### Exercise: comparing maximum gap near the Fermi level, outward shift of the neighbours and maximum shift of a host atom across gallium vacancies in crystals that contain oxygen

Here we look at 7 gallium vacancies in crystals that contain oxygen. Their maximum gap near the Fermi level, outward shift of the neighbours and maximum shift of a host atom were calculated with r2SCAN, using the unnamed code, and are collected in the table.

| crystal | crystal structure | defect | max. gap near the Fermi level (eV) | mean outward shift of neighbours (Å) | max. shift of a host atom (Å) |
|---|---|---|---|---|---|
| Lu3GaO6 | R-3 | Ga vacancy (site 2 of 2), cell of 39 atoms | 4.310 | 0.17 | 0.19 |
| GaCuO2 | R-3m | Ga vacancy, cell of 27 atoms | 1.472 | 0.20 | 0.20 |
| ScGaCu2O4 | P-3m1 | Ga vacancy, cell of 31 atoms | 1.775 | 0.19 | 0.23 |
| AlGaO3 | R-3 | Ga vacancy, cell of 39 atoms | 4.152 | 0.14 | 0.23 |
| Al2GaInO6 | R3 | Ga vacancy, cell of 39 atoms | 3.032 | 0.18 | 0.27 |
| Ga2O3 | R-3c | Ga vacancy, cell of 39 atoms | 2.746 | 0.16 | 0.30 |
| InGaZnO4 | R3m | Ga vacancy, cell of 27 atoms | 1.802 | 0.17 | 0.44 |

Crystals with a larger maximum gap near the Fermi level mostly have a smaller outward shift of the neighbours. A case that runs against it is the Ga vacancy in Lu3GaO6, whose maximum gap near the Fermi level of 4.310 eV exceeds the 2.746 eV of the Ga vacancy in Ga2O3, while its outward shift of the neighbours of 0.17 Å is larger than the value for the Ga vacancy in Ga2O3, 0.16 Å. The maximum gap near the Fermi level ranges from 1.472 eV for the Ga vacancy in GaCuO2 up to 4.310 eV for the Ga vacancy in Lu3GaO6.